For 14 crystals of the NiAs type, the density and volume per atom were computed at the LDA level with VASP. The values are given in the table. The mean atomic mass was not a result of the calculations but followed from the chemical formula.

| crystal | density (g/cm³) | mean atomic mass (u) | volume per atom (Å³) |
|---|---|---|---|
| BN | 3.9 | 12.41 | 5.24 |
| AlN | 4.1 | 20.49 | 8.25 |
| CuO | 7.4 | 39.77 | 8.91 |
| MgO | 3.7 | 20.15 | 9.01 |
| GaN | 7.4 | 41.87 | 9.40 |
| HfN | 14.4 | 96.25 | 11.11 |
| BeS | 2.9 | 20.54 | 11.80 |
| HfC | 13.2 | 95.25 | 11.95 |
| NaH | 1.5 | 12.00 | 13.02 |
| CuAs | 7.6 | 69.23 | 15.09 |
| PbO | 10.9 | 111.60 | 16.94 |
| PtSb | 13.0 | 158.42 | 20.24 |
| AuSn | 11.9 | 157.84 | 22.03 |
| KI | 3.5 | 83.00 | 39.90 |

- Crystals with a higher density mostly showed a higher mean atomic mass as well.
- Against this tendency, the density of BN (3.9 g/cm³) exceeded that of BeS (2.9 g/cm³), while the mean atomic mass of BN, at 12.41 u, was lower than that of BeS, at 20.54 u.
- The lower density of BeS compared with BN, despite its heavier atoms, followed from its larger volume per atom, 11.80 Å³ against 5.24 Å³. Density equals mean atomic mass over volume per atom, so the larger volume more than offset the heavier atoms.
- Along the series BN 3.9 g/cm³, AlN 4.1 g/cm³, GaN 7.4 g/cm³, in which one element was replaced by the next one down its group, the density rose at every step.
- The mean atomic mass of HfC (95.25 u) and that of PtSb (158.42 u) differed clearly, although their density was nearly the same, at 13.2 g/cm³ and 13.0 g/cm³.